### Computed elastic constant C13, lattice parameter a and elastic constant C44 across crystals of space group I-4m2 that contain sulfur

Using SevenNet 0.13.0 with SevenNet-l3i5, the elastic constant C13, lattice parameter a and elastic constant C44 were calculated for 7 crystals of space group I-4m2 that contain sulfur, and the table below gives the values.

| crystal | C13 (GPa) | a (Å) | C44 (GPa) |
|---|---|---|---|
| Cd2HgSe2S | 42 | 4.342 | 20.0 |
| MgCd2Se2S | 41 | 4.287 | 22.9 |
| Zn3Te2S | 44 | 4.211 | 31.7 |
| ZnCd2Se2S | 44 | 4.202 | 23.3 |
| ZnCd2S3 | 52 | 4.061 | 24.6 |
| BeCd2Se2S | 49 | 4.019 | 23.9 |
| Zn5TeS4 | 54 | 3.941 | 31.9 |

Of all the entries, Cd2HgSe2S reaches the largest lattice parameter a and Zn5TeS4 the smallest lattice parameter a, at 4.342 Å and 3.941 Å respectively. A tendency can be seen for the lattice parameter a to be smaller in crystals whose elastic constant C13 is higher. Cd2HgSe2S and MgCd2Se2S run against this tendency: the elastic constant C13 of Cd2HgSe2S is higher (42 GPa against 41 GPa), yet its lattice parameter a is larger (4.342 Å against 4.287 Å).